## Table of films with (001) faces that contain oxygen with electron affinity, surface energy and minimum direct gap

We tabulate the electron affinity, surface energy and minimum direct gap for 11 films with (001) faces that contain oxygen. Every entry was calculated. The method is HSE06, and the program is the unnamed code.

| crystal | crystal structure | film | electron affinity (eV) | surface energy (J/m²) | minimum direct gap (eV) |
|---|---|---|---|---|---|
| Bi2SO2(001) | Pnnm | 5.7 Å | 4.5 | 0.77 | 1.0 |
| LaBiO4(001) | C2/c | 10.3 Å | 4.4 | 0.97 | 2.3 |
| Ag2SeO4(001) | Fddd | 15.7 Å | 4.9 | 0.29 | 2.5 |
| GaBiO3(001) | Pcca | 19.8 Å | 2.4 | 1.37 | 3.0 |
| ZnGeO3(001) | Pnma | 7.5 Å | 4.9 | 1.21 | 3.2 |
| Li2O(001) | Pnma | 11.7 Å | 0.8 | 0.62 | 3.9 |
| ZnMoO4(001) | P2/c | 7.3 Å | 4.7 | 0.82 | 4.0 |
| ScVO4(001) | I4_1/a | 13.2 Å | 4.8 | 0.52 | 4.1 |
| Ag2SO3(001) | P2_1/c | 14.1 Å | 3.0 | 0.21 | 4.1 |
| NbGaO4(001) | P2/c | 12.4 Å | 3.6 | 1.30 | 4.3 |
| TaGaO4(001) | P2/c | 5.0 Å | 3.5 | 1.27 | 4.6 |

The highest surface energy belongs to GaBiO3(001), with 1.37 J/m². The lowest belongs to Ag2SO3(001), with 0.21 J/m². In this table, the electron affinity and the surface energy show no clear relation.